**Results for lead vacancies: outward shift of the neighbours, maximum shift of a host atom and defect formation energy**

We calculated the outward shift of the neighbours, maximum shift of a host atom and defect formation energy of 12 lead vacancies with PET-OMAD-S, using UPET 0.3.1. The results are collected in the table.

| crystal | crystal structure | defect | mean outward shift of neighbours (Å) | max. shift of a host atom (Å) | defect formation energy (eV) |
|---|---|---|---|---|---|
| ZrTi2Pb3O9 | Pm | Pb vacancy (6-fold site), cell of 29 atoms | 0.248 | 0.689 | 3.869 |
| SnPbO3 | cubic perovskite | Pb vacancy, cell of 39 atoms | 0.142 | 0.142 | 3.525 |
| Pb2SeS | R-3m | Pb vacancy, cell of 27 atoms | 0.115 | 0.169 | 1.761 |
| Sn2Pb2SeS3 | Cm | Pb vacancy (next to 5 S and 1 Se), cell of 31 atoms | 0.114 | 0.160 | 1.012 |
| Pb5SeS4 | R-3m | Pb vacancy (site 1 of 3), cell of 29 atoms | 0.074 | 0.126 | 1.757 |
| SnPb4TeS4 | Cm | Pb vacancy (site 1 of 4), cell of 29 atoms | 0.067 | 0.137 | 1.201 |
| SnPb6Se7 | I4/mmm | Pb vacancy (site 2 of 3), cell of 27 atoms | 0.018 | 0.393 | 2.023 |
| Pb3TeSe2 | Immm | Pb vacancy (site 2 of 2), cell of 29 atoms | -0.007 | 0.215 | 1.497 |
| CdPb5Te6 | C2/m | Pb vacancy (site 1 of 3), cell of 23 atoms | -0.054 | 0.247 | 1.635 |
| Li2InPb | P4/mmm | Pb vacancy, cell of 31 atoms | -0.065 | 0.105 | 0.789 |
| SiGe2Pb | Cm | Pb vacancy (site 2 of 2), cell of 31 atoms | -0.580 | 0.800 | 1.360 |
| SiGe2Pb3 | P3m1 | Pb vacancy (next to 4 Ge), cell of 23 atoms | -0.876 | 2.989 | 0.727 |

In most cases, the crystals with the larger outward shift of the neighbours also showed the higher defect formation energy. The trend did not hold for the Pb vacancy in Sn2Pb2SeS3 and the Pb vacancy in CdPb5Te6: the Pb vacancy in Sn2Pb2SeS3 had the larger outward shift of the neighbours (0.114 Å, against -0.054 Å for the Pb vacancy in CdPb5Te6), but its defect formation energy, 1.012 eV, was lower than that of the Pb vacancy in CdPb5Te6, 1.635 eV. Of the crystals in the table, the Pb vacancy in ZrTi2Pb3O9 had the highest defect formation energy (3.869 eV) and the Pb vacancy in SiGe2Pb3 the lowest defect formation energy (0.727 eV).

The defects were neutral, and their energies are for atoms exchanged with the pure elements.